Below are 18 point defects in crystals that contain cobalt. For each one, LAMMPS calculations at the EAM level give the maximum shift of a host atom and outward shift of the neighbours shown.

```
crystal,crystal structure,defect,max. shift of a host atom (Å),mean outward shift of neighbours (Å)
Al5Co2,P6_3/mmc,"Al vacancy (next to 6 Al and 6 Co), cell of 27 atoms",0.172,-0.1
TaCoW2,F-43m,"Ta vacancy, cell of 31 atoms",0.120,-0.1
Co2PdPt,Cmmm,"Pd vacancy, cell of 31 atoms",0.093,-0.1
Fe2Co3Pt3,P-4m2,"Co vacancy (next to 4 Co, 4 Fe and 4 Pt), cell of 31 atoms",0.080,0.0
Fe2CoNi5,Pmmm,"Ni vacancy (site 4 of 4), cell of 31 atoms",0.067,0.0
Al2Co,CdI2 type,"Co vacancy, cell of 26 atoms",0.060,-0.1
CoCu,R-3m,"Cu vacancy, cell of 31 atoms",0.053,0.0
Al5Co4Ni,P4/m,"Al vacancy (8-fold site), cell of 29 atoms",0.050,0.0
CoPt,P4/mmm,"Pt-on-Co antisite, cell of 32 atoms",0.041,0.0
CoPd,R-3m,"Pd-on-Co antisite, cell of 32 atoms",0.034,0.0
TaCo2,R-3m,"Ta vacancy, +1% biaxial strain in the (111) plane, cell of 23 atoms",0.033,0.0
Fe6CoPt,R-3m,"Fe-on-Pt antisite, cell of 32 atoms",0.027,0.0
CoCu6Pt,P4/mmm,"Cu-on-Pt antisite, cell of 32 atoms",0.016,0.0
Fe7Co6Ni,P2/m,"Co-on-Fe antisite (site 3 of 4), cell of 28 atoms",0.008,0.0
Fe4CoNi3,Cmmm,"Ni-on-Fe antisite, cell of 32 atoms",0.006,0.0
Fe3CoNi8,Cmmm,"Co-on-Fe antisite (next to 2 Co and 10 Ni), cell of 24 atoms",0.005,0.0
Co2NiPt,P4/mmm,"Co-on-Ni antisite, cell of 32 atoms",0.004,0.0
FeCo8Ni3,P-31m,"Ni-on-Co antisite (next to 8 Co, 1 Fe and 3 Ni), cell of 36 atoms",0.002,0.0
```

The maximum shift of a host atom is largest for the Al vacancy in Al5Co2, at 0.172 Å, and smallest for the Ni-on-Co antisite in FeCo8Ni3, at 0.002 Å. The maximum shift of a host atom and the outward shift of the neighbours mostly move in opposite directions: where the maximum shift of a host atom is larger, the outward shift of the neighbours is usually smaller. The Co vacancy in Fe2Co3Pt3 does not fit this tendency: its maximum shift of a host atom is larger than that of the Co vacancy in Al2Co (0.080 Å against 0.060 Å), yet its outward shift of the neighbours is larger, 0.0 Å against -0.1 Å. The 3 crystals that contain aluminium have a mean maximum shift of a host atom of 0.094 Å. The others average 0.039 Å.